Results on maximum gap near the Fermi level and change in volume per atom for point defects in crystals that contain selenium

The table below lists the maximum gap near the Fermi level and change in volume per atom of 6 point defects in crystals that contain selenium, as calculated with PBE+D3(BJ) in VASP.

| crystal | crystal structure | defect | max. gap near the Fermi level (eV) | change in volume (%) |
|---|---|---|---|---|
| ZrHf2Se4S2 | Cm | As-doped, cell of 27 atoms | 0.20 | −1.35 |
| HfSe2 | CdI2 type | Zr-doped, cell of 27 atoms | 0.24 | 0.07 |
| BiSbTeSe2 | R3m | 25% As | 0.26 | −3.19 |
| HfSeS | P3m1 | Bi-doped, cell of 45 atoms | 0.29 | 1.42 |
| In2SeS | P-6m2 | 25% Cd | 0.44 | 0.42 |
| WMoSe4 | P-6m2 | In-doped, cell of 24 atoms | 0.45 | 2.98 |

In general, the larger the maximum gap near the Fermi level, the larger the change in volume per atom, with some exceptions. This does not hold for BiSbTeSe2 with 25% As and As-doped ZrHf2Se4S2. The maximum gap near the Fermi level is 0.26 eV for BiSbTeSe2 with 25% As and 0.20 eV for As-doped ZrHf2Se4S2, while the change in volume per atom is −3.19 % and −1.35 %, so the change in volume per atom of BiSbTeSe2 with 25% As is smaller. Of the crystals in the table, In-doped WMoSe4 has the largest change in volume per atom, at 2.98 %, and BiSbTeSe2 with 25% As the smallest, at −3.19 %.